Using VASP with PBEsol, we calculated the mean nearest-neighbour distance, minimum direct gap and formation energy of 11 crystals of space group Pm. Here are the numbers. The mean atomic mass is not a calculated result. It follows directly from the formula.

\begin{tabular}{lrrrr}
\hline
crystal & mean nearest-neighbour distance (Å) & mean atomic mass (u) & minimum direct gap (eV) & formation energy (eV/atom) \\
\hline
ScAl3O6 & 1.7557 & 22.2 & 3.28 & -3.03 \\
TiSiGeN4 & 1.7978 & 29.2 & 2.32 & -0.89 \\
SiGe4SnN8 & 1.8201 & 39.2 & 1.90 & -0.26 \\
Zr3SiGe2N8 & 1.8771 & 39.9 & 1.99 & -0.93 \\
LiNbAlBiO6 & 1.9276 & 43.2 & 2.87 & -2.40 \\
CaZrTiPbO6 & 2.0123 & 48.2 & 2.92 & -2.87 \\
Zn6WTeN8 & 1.9562 & 51.0 & 1.34 & -0.10 \\
SiGePb2O8 & 1.9296 & 53.6 & 0.31 & -1.46 \\
Al5GaAs6 & 2.4576 & 54.5 & 1.33 & -0.41 \\
MgZn4Hg3S8 & 2.3774 & 71.5 & 0.68 & -0.62 \\
AlGa3SbAs3 & 2.4779 & 72.8 & 0.27 & -0.27 \\
\hline
\end{tabular}

The largest mean nearest-neighbour distance in the table belongs to AlGa3SbAs3 (2.4779 Å), and the smallest to ScAl3O6 (1.7557 Å). On the whole, the mean nearest-neighbour distance goes up with the mean atomic mass: where the mean atomic mass is higher, the mean nearest-neighbour distance is mostly larger too.

One exception is SiGePb2O8 compared with CaZrTiPbO6: SiGePb2O8 has the higher mean atomic mass of the two (53.6 u against 48.2 u), yet its mean nearest-neighbour distance is smaller (1.9296 Å against 2.0123 Å). With mean atomic masses of 53.6 u and 54.5 u, SiGePb2O8 and Al5GaAs6 are almost level, but the mean nearest-neighbour distance separates them clearly: 1.9296 Å against 2.4576 Å.